Using the unnamed code with PBEsol, we computed the volume per atom and formation energy of 11 crystals of space group Cmmm. The table gives the values. The mean atomic mass was not a result of the calculations. It follows from the formula.

| crystal | volume per atom (Å³) | mean atomic mass (u) | formation energy (eV/atom) |
|---|---|---|---|
| Y2AlGaPt8 | 17.302 | 153 | -0.9227 |
| HfTi2Pb3O9 | 12.732 | 69 | -2.4182 |
| TaNbAl6 | 15.616 | 54 | -0.3778 |
| ZrHfTi2N2 | 13.700 | 66 | -1.3966 |
| ZrHfN | 15.409 | 95 | -1.3606 |
| NbSbS4 | 22.509 | 57 | -0.4865 |
| TaNb3Se8 | 22.691 | 91 | -0.6521 |
| NaTa2O5 | 12.108 | 58 | -2.6580 |
| ZrHf2TaN4 | 11.229 | 86 | -1.6974 |
| TaVS5 | 31.061 | 56 | -0.4132 |
| TaNbAl10Pt4 | 15.129 | 83 | -0.6095 |

At the top of the range for volume per atom was TaVS5 with 31.061 Å³. At the bottom was ZrHf2TaN4 with 11.229 Å³. In most cases, the crystals with the larger volume per atom also showed the higher formation energy.

An exception to this was found in TaNb3Se8 compared with TaNbAl6: 22.691 Å³ against 15.616 Å³ for the volume per atom, which is larger for TaNb3Se8, but -0.6521 eV/atom against -0.3778 eV/atom for the formation energy, which is lower for TaNb3Se8. Likewise, Y2AlGaPt8 had a larger volume per atom than TaNbAl10Pt4, 17.302 Å³ as opposed to 15.129 Å³, while the formation energy of Y2AlGaPt8 was lower than that of TaNbAl10Pt4, -0.9227 eV/atom as opposed to -0.6095 eV/atom.